# Results for films that contain nitrogen: density of states near the Fermi level and work function

Calculated density of states near the Fermi level and work function for 8 films that contain nitrogen are tabulated here. Method: PBEsol, program: SIESTA 5.4.2. Before these runs, all structures were relaxed using PBE.

<table>
<tr><th>crystal</th><th>crystal structure</th><th>film</th><th>DOS within 0.2 eV of the Fermi level (states/eV per atom)</th><th>work function (eV)</th></tr>
<tr><td>Ni3N(11-20)</td><td>P6_322</td><td>9.2 Å</td><td>0.804</td><td>4.310</td></tr>
<tr><td>MoN(11-20)</td><td>WC type</td><td>7.2 Å</td><td>0.673</td><td>4.255</td></tr>
<tr><td>Ti2NbN3(001)</td><td>I4/mmm</td><td>6.5 Å</td><td>0.333</td><td>3.047</td></tr>
<tr><td>Zr2TiNbN4(010)</td><td>C2/m</td><td>7.9 Å</td><td>0.504</td><td>2.686</td></tr>
<tr><td>Hf4N3(100)</td><td>I4/mmm</td><td>11.3 Å</td><td>0.476</td><td>2.514</td></tr>
<tr><td>ZrN(110)</td><td>rock salt</td><td>9.8 Å</td><td>0.324</td><td>2.355</td></tr>
<tr><td>HfN(001)</td><td>rock salt</td><td>11.3 Å</td><td>0.307</td><td>2.160</td></tr>
<tr><td>ZrTiN2(110)</td><td>P4/mmm</td><td>4.5 Å</td><td>0.466</td><td>1.998</td></tr>
</table>

The work function spans 1.998 eV (ZrTiN2(110)) to 4.310 eV (Ni3N(11-20)). As a rule, though not without exceptions, a crystal with a larger work function also has a higher density of states near the Fermi level. Ti2NbN3(001) and Hf4N3(100) run against this: Ti2NbN3(001) has the larger work function (3.047 eV against 2.514 eV), yet its density of states near the Fermi level is lower, 0.333 states/eV per atom against 0.476 states/eV per atom. Crystals that contain zirconium, 3 in all, show a mean work function of 2.346 eV. For the others the mean is 3.257 eV.